Calculated Fermi velocity, minimum optical phonon frequency and volume per atom of crystals of two elements

Included here are 8 crystals of two elements, each with its Fermi velocity, minimum optical phonon frequency and volume per atom. The calculations were carried out in VASP 6.6.1 at the r2SCAN level.

```
crystal             mean Fermi velocity (×10⁵ m/s)  min. optical phonon at Γ (cm⁻¹)  volume per atom (Å³)
ZrH2 (fluorite)                                2.7                           1036.8                   9.2
AlFe3 (Fm-3m)                                  3.0                            180.2                  12.1
NiW (P4/mmm)                                   4.4                            173.0                  13.0
AcH2 (fluorite)                                6.0                            785.5                  17.2
RhIr (P4/mmm)                                  6.2                            167.9                  14.0
TaRh (P4/mmm)                                  6.3                            137.2                  15.7
TaMo (Cmmm)                                    6.8                            176.4                  16.7
MgIn3 (Cu3Au type)                            13.6                             61.3                  24.2
```

MgIn3 has the largest volume per atom of all entries, at 24.2 Å³. At the other end is ZrH2, with 9.2 Å³. There is a broad tendency for a higher Fermi velocity to go with a larger volume per atom. The trend does not hold for TaRh and AcH2. Although TaRh has the higher Fermi velocity of the two (6.3 ×10⁵ m/s versus 6.0 ×10⁵ m/s), its volume per atom of 15.7 Å³ is smaller than that of AcH2 (17.2 Å³).